The table below lists the volume per atom, net spin moment per atom, density and density of states near the Fermi level of 6 crystals of space group P6_3/mmc, calculated with PBEsol in GPAW.

| crystal | volume per atom (Å³) | net moment per atom (μB) | density (g/cm³) | DOS within 0.2 eV of the Fermi level (states/eV per atom) |
|---|---|---|---|---|
| TiP | 15.03 | 0.10 | 4.354 | 0.353 |
| InCoCu | 13.93 | 0.36 | 9.430 | 0.691 |
| GaRu2 | 13.75 | 0.37 | 10.941 | 1.086 |
| Fe3Sn | 13.25 | 1.64 | 8.970 | 0.660 |
| CrNiGe | 12.06 | 0.63 | 8.411 | 0.767 |
| Co | 10.47 | 1.59 | 9.346 | 0.897 |

As a general tendency, a higher density of states near the Fermi level goes with a higher density in this table. Against the tendency, CrNiGe shows a higher density of states near the Fermi level than InCoCu (0.767 states/eV per atom vs. 0.691 states/eV per atom), while its density is lower (8.411 g/cm³ vs. 9.430 g/cm³). Density of states near the Fermi level ranges from 0.353 states/eV per atom for TiP up to 1.086 states/eV per atom for GaRu2.